### Calculated mean nearest-neighbour distance, density and maximum zone-centre phonon frequency without LO shift of crystals that contain indium

Calculations with LDA in SIESTA 5.4.2 gave the mean nearest-neighbour distance, density and maximum zone-centre phonon frequency without LO shift shown here for 9 crystals that contain indium.

| crystal | structure | mean nearest-neighbour distance (Å) | density (g/cm³) | max. phonon at Γ, no LO shift (cm⁻¹) |
|---|---|---|---|---|
| InSn2N | P6_3/mmc | 2.6213 | 7.61 | 200.5 |
| InTe | P-6m2 | 2.7886 | 5.92 | 214.8 |
| InCuSe2 | P3m1 | 2.4333 | 5.91 | 235.3 |
| InCuSe2 | I-42d | 2.4473 | 5.83 | 225.3 |
| SrIn2As2 | P6_3/mmc | 2.7743 | 5.69 | 217.6 |
| AlIn6Sb7 | R3 | 2.7515 | 5.60 | 298.0 |
| GaInAsP | R3m | 2.4202 | 5.07 | 350.1 |
| InS | P6_3/mmc | 2.5171 | 4.84 | 301.8 |
| ScInS3 | P6_3/mmc | 2.4978 | 3.85 | 424.2 |

Where the maximum zone-centre phonon frequency without LO shift is higher, the density is mostly lower. The tendency does not hold in every case. Compare InCuSe2 (P3m1) and SrIn2As2: the former has the higher maximum zone-centre phonon frequency without LO shift (235.3 cm⁻¹ against 217.6 cm⁻¹), but its density is higher (5.91 g/cm³ against 5.69 g/cm³). The maximum zone-centre phonon frequency without LO shift is highest for ScInS3 (424.2 cm⁻¹) and lowest for InSn2N (200.5 cm⁻¹).